Films with (001) faces: calculated work function, density of states near the Fermi level and net spin moment per atom

Table 1 lists the work function, density of states near the Fermi level and net spin moment per atom of 6 films with (001) faces. I calculated all values with PBEsol in VASP 6.6.1.

| crystal | crystal structure | film | work function (eV) | DOS within 0.2 eV of the Fermi level (states/eV per atom) | net moment per atom (μB) |
|---|---|---|---|---|---|
| MnCoSi(001) | Pnma | 10.2 Å | 4.29 | 0.842 | 1.179 |
| AlCo2Cu(001) | – | 8 Å, Al at the surface | 4.80 | 1.049 | 0.571 |
| Ni3Pt2(001) | C2/m | 12.4 Å | 4.89 | 1.541 | 0.560 |
| MnO(001) | rock salt | 4.3 Å | 3.08 | 0.354 | 2.383 |
| MnSe(001) | rock salt | 13.1 Å | 4.07 | 0.634 | 2.188 |
| Ni2Pt(001) | – | 10 Å, Pt at the surface | 5.64 | 1.592 | 0.486 |

Sorted by work function, the crystals appear in exactly the reverse order of their sorting by net spin moment per atom, with no exception.